## Results for point defects in crystals that contain nickel: calculated density of states near the Fermi level and defect formation energy

Listed below are the density of states near the Fermi level and defect formation energy of 13 point defects in crystals that contain nickel, as obtained from calculations at the PBE level with the unnamed plane-wave code.

```
crystal       crystal structure                                                                 defect  DOS within 0.4 eV of the Fermi level (states/eV per atom)  defect formation energy (eV)
Ni5Pt3Si8                    Pm                                      Si interstitial, cell of 33 atoms                                                       0.30                          2.29
NiPd2IrGe2               P2_1/m      Pd-on-Ge antisite (next to 3 Ir, 1 Ni and 5 Pd), cell of 24 atoms                                                       0.56                          2.11
FeNi6Os                    C2/m             Ni vacancy (next to 2 Fe, 8 Ni and 2 Os), cell of 31 atoms                                                       1.24                          1.55
Ni3Pt5Si6Ge2                 Pm                             Ni vacancy (site 2 of 3), cell of 31 atoms                                                       0.31                          1.44
MnNi6Se8                  Fm-3m                             Se vacancy (5-fold site), cell of 29 atoms                                                       0.76                          1.36
TiNi                     P2_1/m  Ni vacancy, −1.5% biaxial strain in the (010) plane, cell of 23 atoms                                                       1.06                          1.20
Ni3PtSi4                 Pmc2_1                      Ni-on-Si antisite (site 3 of 4), cell of 32 atoms                                                       0.36                          1.05
Ni3Cu2AgSn2                Cmmm            Sn-on-Cu antisite (next to 8 Ni and 4 Sn), cell of 32 atoms                                                       0.50                          1.00
Ti2CoNiSi8                 Cmmm      Ni-on-Si antisite (next to 2 Co, 4 Si and 2 Ti), cell of 24 atoms                                                       0.48                          0.82
Co2NiS4                  spinel                                    Co-on-Ni antisite, cell of 28 atoms                                                       0.60                          0.20
NiPdSi                    P-62m                                    Pd-on-Ni antisite, cell of 27 atoms                                                       0.25                          0.00
Fe4CoNi3                   Cmmm                                    Ni-on-Fe antisite, cell of 32 atoms                                                       0.90                         −0.09
MgNi3C                    Pm-3m                                            C vacancy, cell of 34 atoms                                                       0.67                         −0.18
```

- No consistent tendency in the defect formation energy can be read from the density of states near the Fermi level for this set of crystals.
- Of all entries, the Si interstitial in Ni5Pt3Si8 has the highest defect formation energy and the C vacancy in MgNi3C the lowest defect formation energy, at 2.29 eV and −0.18 eV respectively.
- Taking separately the 3 crystals that contain cobalt, one finds a mean defect formation energy of 0.31 eV for them and of 1.18 eV for the rest.